Computed Young's modulus, lattice parameter a and Debye temperature for crystals of space group P-4m2 that contain antimony

You'll find 6 crystals of space group P-4m2 that contain antimony listed below together with their Young's modulus, lattice parameter a and Debye temperature, each calculated with LDA using VASP 6.6.1.

| crystal | Young's modulus (GPa) | a (Å) | elastic Debye temperature (K) |
|---|---|---|---|
| Al2SbAs | 88 | 4.166 | 326.9 |
| GaAlSb2 | 79 | 4.312 | 272.5 |
| AlGaIn2Sb4 | 66 | 4.439 | 230.1 |
| In2SbP | 66 | 4.341 | 232.4 |
| InAlSb2 | 66 | 4.451 | 235.4 |
| In2SbAs | 60 | 4.425 | 211.7 |

The lattice parameter a is largest for InAlSb2, at 4.451 Å, and smallest for Al2SbAs, at 4.166 Å. The table suggests that the Young's modulus tends to be lower in crystals whose lattice parameter a is larger, at least as a rule. InAlSb2 has a larger lattice parameter a than In2SbAs (4.451 Å against 4.425 Å), but its Young's modulus, 66 GPa, is higher than that of In2SbAs, 60 GPa.